## A computational survey of substitution energy, change in volume per atom and distance to the site's neighbours in point defects in crystals that contain selenium

Using the unnamed code at the rVV10 level, we have calculated the substitution energy, change in volume per atom and distance to the site's neighbours of 18 point defects in crystals that contain selenium. The results are collected in the table below.

```
crystal      crystal structure                      defect  substitution energy (eV)  change in volume (%)  mean distance to neighbours (Å)
TiSe2                CdI2 type  Cd-doped, cell of 27 atoms                     3.481                  1.72                            2.777
W3MoTe4Se4                  Pm  Sb-doped, cell of 24 atoms                     2.048                  2.64                            3.009
TaSe2                      R3m  Bi-doped, cell of 24 atoms                     1.671                  1.18                            3.015
GaSe                  P6_3/mmc  Ni-doped, cell of 32 atoms                     1.563                 -1.18                            2.352
GaTlSeS                  P-6m2  As-doped, cell of 32 atoms                     1.221                  0.19                            2.512
Mo2TeSeS2                 P3m1  As-doped, cell of 36 atoms                     1.141                 -0.66                            2.585
TaNbPdSe6                   Cm   P-doped, cell of 45 atoms                     1.069                 -0.14                            2.544
NbSe2                 P6_3/mmc   P-doped, cell of 54 atoms                     0.780                  0.74                            2.470
HgSe                    P3_221  Pt-doped, cell of 24 atoms                     0.651                 -2.96                            2.521
Mo2Te3Se                  P3m1  As-doped, cell of 36 atoms                     0.521                 -1.39                            2.560
BiSb5Te6Se3                 Cm  Cd-doped, cell of 30 atoms                     0.039                 -0.98                            3.018
Bi4Se3                    R-3m  In-doped, cell of 28 atoms                    -0.052                 -0.92                            2.983
GeSe                      Pnma  Zn-doped, cell of 32 atoms                    -0.162                  0.58                            2.425
SnSe2                CdI2 type  Ir-doped, cell of 27 atoms                    -0.268                 -3.01                            2.549
NbW3Se8                  P-6m2   S-doped, cell of 36 atoms                    -0.602                 -0.41                            2.449
SnSb2Te2Se2                R3m  Li-doped, cell of 28 atoms                    -0.670                 -1.94                            2.581
MoSe2                 P6_3/mmc  Zr-doped, cell of 24 atoms                    -0.714                  1.97                            2.660
InSe                     P-6m2   Y-doped, cell of 32 atoms                    -1.449                  1.45                            2.822
```

The substitution energy and the change in volume per atom do not appear to be related in any systematic way here. The substitution energy is highest for Cd-doped TiSe2, at 3.481 eV, and lowest for Y-doped InSe, at -1.449 eV. Only neutral defects are considered, and their energies correspond to atoms being exchanged with the pure elements.